This table gives lattice parameter a and density for 6 crystals of space group P4/nmm that contain gold, all values calculated with SevenNet-l3i5 in SevenNet.

| crystal | a (Å) | density (g/cm³) |
|---|---|---|
| AuPd | 2.879 | 15.050 |
| TiAu | 3.340 | 11.797 |
| AuPbOF | 3.808 | 11.176 |
| ZrAuSiAs | 3.845 | 9.012 |
| PrAl2Au2 | 4.494 | 9.385 |
| SrAu2As2 | 4.577 | 9.158 |

A higher density tends to go with a smaller lattice parameter a. The tendency does not hold for PrAl2Au2 and ZrAuSiAs: the density of PrAl2Au2 is higher (9.385 g/cm³ against 9.012 g/cm³), while its lattice parameter a is larger (4.494 Å against 3.845 Å). Of the crystals listed, SrAu2As2 has the largest lattice parameter a (4.577 Å) and AuPd the smallest lattice parameter a (2.879 Å).